### Sheets that contain sulfur compared by electron affinity and ionisation energy

Each row is one of 13 sheets that contain sulfur, with its calculated electron affinity and ionisation energy. The method was PBE, and the program was GPAW. Before these calculations, each structure was relaxed with PBE+D3(BJ).

| crystal | form | electron affinity (eV) | ionisation energy (eV) |
|---|---|---|---|
| SnS2 | turned 180°, S over Sn | 5.29 | 6.737 |
| HfSnS4 | 2 layers | 6.31 | 6.531 |
| ZrHf2S6 | single layer | 5.20 | 6.360 |
| ZrS2 | 4 layers | 5.42 | 6.312 |
| PtSnS4 | 2 layers | 4.81 | 6.139 |
| HfTiS4 | single layer | 5.63 | 6.019 |
| PtS2 | parallel, S over Pt | 4.71 | 5.869 |
| HfSeS | 5 layers | 5.10 | 5.668 |
| Hf3TiSe7S | 2 layers | 5.23 | 5.535 |
| Ga3InSe2S2 | 2 layers | 3.95 | 5.526 |
| MoS2 | 2 layers | 4.26 | 5.479 |
| WS2 | 3 layers | 4.01 | 5.140 |
| WSeS | 2 layers | 3.40 | 4.468 |

- SnS2 has the highest ionisation energy in the table, 6.737 eV. WSeS has the lowest ionisation energy, 4.468 eV.
- Sort the rows by ionisation energy, and the electron affinity mostly rises along with it.
- Exceptions exist. Take ZrHf2S6: its ionisation energy, 6.360 eV, is higher than that of HfTiS4, 6.019 eV. Yet its electron affinity, 5.20 eV, is smaller than that of HfTiS4, 5.63 eV.
- The 3 crystals that contain tin have a mean ionisation energy of 6.469 eV. The others average 5.638 eV.
- Hf3TiSe7S and Ga3InSe2S2 have nearly the same ionisation energy, 5.535 eV and 5.526 eV. Their electron affinity differs clearly, 5.23 eV against 3.95 eV.